### Calculated distance to the site's neighbours, substitution energy and change in volume per atom for antimony-doped crystals

Below are 11 antimony-doped crystals. Their distance to the site's neighbours, substitution energy and change in volume per atom come from PET-OMAD-S calculations carried out in UPET.

| crystal | crystal structure | defect | mean distance to neighbours (Å) | substitution energy (eV) | change in volume (%) |
|---|---|---|---|---|---|
| Nb3Sn | Pm-3n | Sb-doped, cell of 32 atoms | 2.929 | −0.5 | −0.14 |
| BaMg2Bi2 | P-3m1 | Sb-doped, cell of 30 atoms | 2.901 | −0.3 | −0.47 |
| Si3Ge5Sn2 | R3m | Sb-doped, cell of 30 atoms | 2.697 | 0.5 | 1.94 |
| SiGe9 | R3m | Sb-doped, cell of 30 atoms | 2.638 | 0.7 | 2.03 |
| Si5Ge3 | Pmm2 | Sb-doped, +1.5% biaxial strain in the (001) plane, cell of 32 atoms | 2.582 | 0.7 | 1.00 |
| Si3Ge2 | Cm | Sb-doped, cell of 30 atoms | 2.593 | 0.8 | 2.13 |
| PtS | P4_2/m | Sb-doped, cell of 32 atoms | 2.627 | 0.9 | 2.87 |
| Si2GeC | P3m1 | Sb-doped, cell of 36 atoms | 2.465 | 1.4 | 1.86 |
| Mg3Ag2Te4 | P-43m | Sb-doped, cell of 36 atoms | 2.746 | 1.6 | 0.00 |
| Mg2Si | antifluorite | Sb-doped, cell of 48 atoms | 2.789 | 1.7 | 0.90 |
| Ir2P | antifluorite | Sb-doped, cell of 24 atoms | 2.551 | 2.6 | 3.35 |

The change in volume per atom ranges from −0.47 % for Sb-doped BaMg2Bi2 to 3.35 % for Sb-doped Ir2P. Comparing any two crystals, the one with the larger distance to the site's neighbours usually has the smaller change in volume per atom.

Sb-doped PtS and Sb-doped Si2GeC go against this tendency: Sb-doped PtS has the larger distance to the site's neighbours (2.627 Å against 2.465 Å), yet its change in volume per atom, 2.87 %, is larger than that of Sb-doped Si2GeC, 1.86 %. Of the crystals listed, 3 contain magnesium. Their mean change in volume per atom is 0.14 %, compared with 1.88 % for the others. Each defect energy is for a neutral defect, with the pure elements as the source and sink of atoms.